Comparing density, volume per atom and formation energy across crystals of space group P-6m2

The density, volume per atom and formation energy shown below were not measured but calculated, with vdW-DF-cx in SIESTA 5.4.2, for 10 crystals of space group P-6m2. The mean atomic mass in the table is not a result of the calculations. It follows directly from the chemical formula.

| crystal | density (g/cm³) | volume per atom (Å³) | mean atomic mass (u) | formation energy (eV/atom) |
|---|---|---|---|---|
| HfCo6Si2Ge4 | 8.897 | 12.6 | 67.6 | -0.432 |
| PtMoSe4 | 8.173 | 20.6 | 101.2 | -0.276 |
| TiCo6Si2Ge4 | 7.726 | 12.4 | 57.6 | -0.416 |
| WMoN2Cl2 | 7.725 | 13.6 | 63.1 | -0.277 |
| ZrMoSe4 | 6.211 | 22.4 | 83.8 | -0.926 |
| ZnCoO2 | 5.848 | 11.1 | 39.1 | -1.133 |
| ZnGeN2 | 5.308 | 13.0 | 41.5 | 0.508 |
| MnZnO2 | 5.282 | 12.0 | 38.1 | -1.515 |
| MgCuO2 | 4.474 | 11.1 | 30.0 | -1.715 |
| LiMg7 | 1.637 | 22.4 | 22.1 | -0.017 |

The formation energy and the volume per atom generally go up together here: where the formation energy is higher, the volume per atom is usually larger too. Not every pair follows the trend, however. ZnGeN2 has a higher formation energy than ZrMoSe4, with 0.508 eV/atom compared with -0.926 eV/atom, but its volume per atom of 13.0 Å³ is smaller than the 22.4 Å³ of ZrMoSe4. The formation energy of PtMoSe4 (-0.276 eV/atom) is almost equal to that of WMoN2Cl2 (-0.277 eV/atom), and yet their values of volume per atom are clearly apart: 20.6 Å³ for PtMoSe4 and 13.6 Å³ for WMoN2Cl2. It can also help to split the table into groups. The 3 crystals that contain molybdenum have a mean volume per atom of 18.9 Å³, while the rest have a mean of 13.5 Å³.